Computed maximum zone-centre phonon frequency without LO shift, mean nearest-neighbour distance and Young's modulus for crystals of space group Pmm2 that contain tin

Using PET-OMAD-S as implemented in UPET 0.3.1, we obtain the maximum zone-centre phonon frequency without LO shift, mean nearest-neighbour distance and Young's modulus of 16 crystals of space group Pmm2 that contain tin, shown in the table.

| crystal | max. phonon at Γ, no LO shift (cm⁻¹) | mean nearest-neighbour distance (Å) | Young's modulus (GPa) |
|---|---|---|---|
| Si2SnC | 679.75 | 2.113 | 78 |
| Si5GeSn2 | 462.40 | 2.423 | 89 |
| Si2Ge3Sn3 | 347.11 | 2.533 | 69 |
| Cu6SnSb | 211.63 | 2.601 | 92 |
| Ge5Sn7 | 227.58 | 2.648 | 57 |
| HgSnTeS | 204.71 | 2.709 | 44 |
| Cu3Ag3SnSb | 189.79 | 2.742 | 83 |
| Cu3Ag3Sn2 | 191.91 | 2.745 | 94 |
| Zn3Ag3Sn2 | 188.04 | 2.746 | 38 |
| CuAg2Sn | 181.34 | 2.812 | 89 |
| GeSn2Pb5 | 187.39 | 2.825 | 31 |
| Li3Ag3Sn2 | 397.03 | 2.838 | 86 |
| ZnAg6Sn | 174.46 | 2.839 | 74 |
| Ag3Au3Sn2 | 175.68 | 2.861 | 39 |
| Ag2AuSn | 174.71 | 2.866 | 27 |
| Au6GeSn | 141.32 | 2.869 | 54 |

A larger mean nearest-neighbour distance largely goes together with a lower maximum zone-centre phonon frequency without LO shift, though not for every pair of crystals. Compared with Cu3Ag3SnSb, Li3Ag3Sn2 has a larger mean nearest-neighbour distance (2.838 Å against 2.742 Å) but a higher maximum zone-centre phonon frequency without LO shift (397.03 cm⁻¹ against 189.79 cm⁻¹), contrary to the trend. The mean nearest-neighbour distance ranges from 2.113 Å for Si2SnC to 2.869 Å for Au6GeSn.